Crystals of space group Cm compared by band gaps

In this section we look at 18 crystals of space group Cm, whose band gaps were calculated with MS2 in VASP and are given in the table below. The crystal structures used here had been relaxed beforehand with PBE. The mean atomic mass in the table is not a result of the calculations but follows directly from the formula. These calculations do not show whether each crystal here can be made, and a few of them exist only on paper.

<table>
<tr><th>crystal</th><th>mean atomic mass (u)</th><th>band gap (eV)</th></tr>
<tr><td>NiH4BrClO2</td><td>23.34</td><td>2.181</td></tr>
<tr><td>CoH4BrClO2</td><td>23.37</td><td>2.107</td></tr>
<tr><td>Al2GaInO6</td><td>33.45</td><td>2.366</td></tr>
<tr><td>InBN2</td><td>38.41</td><td>0.898</td></tr>
<tr><td>AlGa3In2N6</td><td>45.82</td><td>0.987</td></tr>
<tr><td>Zn3CdO4</td><td>46.57</td><td>0.319</td></tr>
<tr><td>Sr2ZnPdSi6</td><td>51.55</td><td>0.000</td></tr>
<tr><td>Ti5Nb</td><td>55.37</td><td>0.000</td></tr>
<tr><td>Al4In2As5P</td><td>61.93</td><td>1.662</td></tr>
<tr><td>CdSn3O4</td><td>66.57</td><td>0.700</td></tr>
<tr><td>Ge11C</td><td>67.58</td><td>0.000</td></tr>
<tr><td>Ge2TeS</td><td>76.23</td><td>0.716</td></tr>
<tr><td>Ge11Sn</td><td>76.47</td><td>0.000</td></tr>
<tr><td>Ta2NbN3</td><td>82.80</td><td>0.000</td></tr>
<tr><td>Ge2SnSe3</td><td>83.48</td><td>0.166</td></tr>
<tr><td>Ga4Sb3As</td><td>89.89</td><td>0.000</td></tr>
<tr><td>In6As5P</td><td>91.21</td><td>0.000</td></tr>
<tr><td>Ta2SbPS2</td><td>96.46</td><td>0.000</td></tr>
</table>

The 3 crystals that contain aluminium have a mean band gap of 1.672 eV, while the remaining ones average 0.472 eV. In most cases, a crystal with a higher mean atomic mass has a smaller band gap, though this should be read as a tendency rather than a strict rule.

Looking closely, Ge2TeS and Sr2ZnPdSi6 do not fit the pattern. The mean atomic mass is 76.23 u for Ge2TeS and 51.55 u for Sr2ZnPdSi6, while the band gap is 0.716 eV for Ge2TeS and 0.000 eV for Sr2ZnPdSi6, so the band gap of Ge2TeS is larger. A further exception appears when we compare Ge2SnSe3 with Ti5Nb. Although Ge2SnSe3 has a higher mean atomic mass than Ti5Nb, 83.48 u as opposed to 55.37 u, its band gap is larger, at 0.166 eV compared with 0.000 eV.